**Calculated Young's modulus, density and elastic constant C44, crystals of three elements**

Runs in SevenNet with SevenNet-l3i5+D3(BJ) gave the Young's modulus, density and elastic constant C44 of the 8 crystals of three elements listed in the table.

| crystal | structure | Young's modulus (GPa) | density (g/cm³) | C44 (GPa) |
|---|---|---|---|---|
| GaInS2 | R3m | 27 | 4.30 | 3.24 |
| CuAgI2 | P3m1 | 19 | 5.85 | 4.69 |
| LiAsO3 | R-3c | 60 | 3.98 | 19.61 |
| ZnSnO3 | R3m | 98 | 6.37 | 45.00 |
| Sc3SbO6 | R3 | 142 | 4.70 | 60.45 |
| Mg2GeO4 | P-3m1 | 164 | 3.97 | 62.82 |
| ZnGeN2 | R3m | 190 | 5.92 | 66.19 |
| Sc4AlN5 | R-3m | 318 | 4.33 | 128.39 |

The highest density in the table was found for ZnSnO3, at 6.37 g/cm³. The lowest density was that of Mg2GeO4, at 3.97 g/cm³. No clear tendency linked the elastic constant C44 to the density among these crystals. The density of GaInS2 (4.30 g/cm³) was close to that of Sc4AlN5 (4.33 g/cm³). Their elastic constant C44 still differed clearly, at 3.24 GPa against 128.39 GPa.